# Computed density of states near the Fermi level and work function for films with (001) faces that contain germanium

For 17 films with (001) faces that contain germanium, we calculated the density of states near the Fermi level and work function with PBEsol in VASP, and the results are collected in the table below. Structural relaxation had been carried out beforehand with PBE.

```
crystal           crystal structure                     film  DOS within 0.2 eV of the Fermi level (states/eV per atom)  work function (eV)
Ta3Ga2Si3Ge(001)                  –  13 Å, Ga at the surface                                                       0.48                4.18
MnNi2Ge2(001)                  Cmcm                    9.9 Å                                                       0.61                4.80
MnGaGe(001)                  P4/nmm                   17.6 Å                                                       0.54                4.81
MoGe(001)                     P2_13                   10.0 Å                                                       0.70                4.31
TiGe2(001)                     Fddd                   13.2 Å                                                       0.73                4.17
NiGe(001)                      Pnma                   11.7 Å                                                       0.48                4.48
Ta2NbGe6(001)                  C222                    6.8 Å                                                       0.95                4.44
YGe(001)                       Cmcm                   11.9 Å                                                       0.53                3.29
WSiGe(001)                     Cmcm                   11.6 Å                                                       0.63                4.47
NiIrRu2Ge2(001)               P-4m2                    6.2 Å                                                       1.43                4.60
NiPd2RuGe2(001)               P-4m2                   19.5 Å                                                       0.92                4.74
WGe(001)                      P2_13                    7.5 Å                                                       0.54                4.35
NiPdGe(001)                  P4/nmm                   18.9 Å                                                       0.18                4.43
Pd2SiGe(001)                   P2_1                   21.4 Å                                                       0.36                4.59
NiPd2IrGe2(001)               P-4m2                   19.3 Å                                                       0.47                4.78
PdGe(001)                      Pnma                    6.3 Å                                                       0.52                4.42
Ni3Si2Ge(001)                     –   8 Å, Ge at the surface                                                       0.40                4.60
```

No clear relation between work function and density of states near the Fermi level is apparent in this table. The work function hardly distinguishes Ta2NbGe6(001) (4.44 eV) from NiPdGe(001) (4.43 eV), but the density of states near the Fermi level does, at 0.95 states/eV per atom and 0.18 states/eV per atom.